## Results for crystals that contain tellurium: effective hole masses

The following table presents the effective hole masses of 13 crystals that contain tellurium, as calculated with PBE+D3(BJ) using the unnamed code. The column for mean atomic mass is derived from the composition of each crystal rather than from the calculations.

```
crystal	structure	hole mass (mₑ)	mean atomic mass (u)
Al6Ga2Te2Se3S3	P3m1	0.32	56
Mo2TeS3	Pmn2_1	0.93	69
Ga12Te9SeS2	P31m	0.24	89
WMoTe2S2	P3m1	0.86	100
Ga3In3Te4Se2	Cm	0.30	102
WTeSe	P-6m2	0.59	130
HgPbTeSe	R3m	0.58	154
WMoTe2Se2	P3m1	1.04	115
GaTeCl	Pnnm	0.36	78
Ga2TeSe	P6_3mc	0.16	87
Mo3TeSeS4	Cm	0.90	69
Ga6TeSe3S2	Cm	0.27	71
Al2GaTl3TeSe5	Cm	0.14	105
```

The effective hole mass ranges from 0.14 mₑ for Al2GaTl3TeSe5 to 1.04 mₑ for WMoTe2Se2. No evident connection between the effective hole mass and the mean atomic mass can be discerned in these data.